## Films that contain oxygen: electron affinity, minimum direct gap and ionisation energy

The 14 films that contain oxygen in the following table were each treated with PBEsol in SIESTA, and the table shows the calculated electron affinity, minimum direct gap and ionisation energy. The crystal structures had been relaxed with r2SCAN before these calculations were carried out.

```
crystal,crystal structure,film,electron affinity (eV),minimum direct gap (eV),ionisation energy (eV)
NaBiO3(11-20),R-3,5.6 Å,5.348,0.945,6.29
ZrSeO(100),P4/nmm,9.1 Å,4.153,1.087,5.24
ScInO3(11-20),P3m1,10.1 Å,2.502,1.824,4.32
AgReO4(001),I4_1/a,5.7 Å,5.079,2.150,7.07
Al2CO(11-20),P-6m2,5.2 Å,2.987,2.497,4.82
TaInO4(001),P2/c,5.2 Å,4.125,2.662,6.76
Nb2O5(010),Pmmn,6.4 Å,3.966,2.742,5.73
MgZnO2(001),I4_1/amd,6.4 Å,2.846,2.876,4.37
Ta2O5(001),C2/c,8.1 Å,5.099,3.021,8.07
LaLuO3(11-20),P3m1,3.7 Å,1.124,3.373,4.38
Y2HfO5(001),Cmcm,10.8 Å,0.879,3.621,4.37
Sc2O3(100),C2/m,16.9 Å,2.778,3.722,6.50
ZrSiO4(110),I4_1/amd,7.0 Å,3.698,4.146,7.69
YOF(100),P4/nmm,7.6 Å,0.748,4.877,5.16
```

Crystals with a higher ionisation energy tend to have a larger electron affinity as well, although the trend is not perfect. ZrSiO4(110) and NaBiO3(11-20) go against this tendency. The ionisation energy is higher for ZrSiO4(110) (7.69 eV) than for NaBiO3(11-20) (6.29 eV), whereas the electron affinity of ZrSiO4(110), 3.698 eV, is smaller than that of NaBiO3(11-20), 5.348 eV.